Calculated electron affinity, ionisation energy and minimum direct gap of films that contain selenium

I ran PBE calculations in SIESTA for 9 films that contain selenium, and the table gives the resulting electron affinity, ionisation energy and minimum direct gap. The crystal structures had been relaxed with PBEsol before these calculations.

```
crystal            crystal structure    film  electron affinity (eV)  ionisation energy (eV)  minimum direct gap (eV)
MgHgTeSe(11-20)                  R3m   8.9 Å                    3.97                    5.50                      1.5
InCuSe2(110)                   I-42d   8.2 Å                    4.24                    5.06                      0.8
Be3HgSe2S2(11-20)                R3m   5.5 Å                    4.25                    5.69                      1.4
InAuSe2(11-20)                   R3m   8.6 Å                    4.18                    5.29                      1.2
Al6SeC3S2(10-10)                P31m  10.4 Å                    3.07                    4.62                      1.6
Zn5TeSe3S(010)                  Imm2   4.0 Å                    2.76                    5.20                      2.4
Zn2HgTe2Se(11-20)               P3m1   4.3 Å                    2.98                    5.32                      2.3
Pb6SeS5(010)                    C2/m  12.6 Å                    3.30                    4.31                      1.0
Pb5SeS4(11-20)                  R-3m   4.2 Å                    2.93                    4.67                      1.7
```

As a rule, though not without exceptions, a larger electron affinity goes together with a smaller minimum direct gap in this table. An exception is Be3HgSe2S2(11-20): its electron affinity (4.25 eV) is larger than that of Pb6SeS5(010) (3.30 eV), yet its minimum direct gap (1.4 eV) is larger than that of Pb6SeS5(010) (1.0 eV). A mean electron affinity of 3.26 eV is found for the 5 crystals that contain sulfur, compared with 3.84 eV for the remainder. Of the crystals listed, Be3HgSe2S2(11-20) has the largest electron affinity, at 4.25 eV, while Zn5TeSe3S(010) has the smallest, at 2.76 eV.